### Computed band gaps of crystals that contain sodium

For 10 crystals that contain sodium, the table gives band gaps. The values come from LDA calculations run in Quantum ESPRESSO 7.5. Before these calculations, all structures had been relaxed with PBEsol. Unlike the other columns, the mean atomic mass needs no calculation beyond the formula.

```
crystal,band gap (eV),mean atomic mass (u)
NaLiB2Br8 (Amm2),4.3,57.57
NaLaHf2O6 (Imm2),4.1,61.49
NaLi2CuO2 (I4mm),2.4,22.07
K2NaRhF6 (Fm-3m),1.9,31.81
NaMnCl3 (R-3),1.7,36.86
NaAlO2 (P6_3/mmc),1.7,20.49
NaMgAs (P4/nmm),0.9,40.74
Na6AsPSe4S4 (P1),0.9,43.00
NaSnO3 (P4mm),0.0,37.94
NaAgF3 (cubic perovskite),0.0,37.57
```

Mean atomic mass does not follow band gap in any clear way here.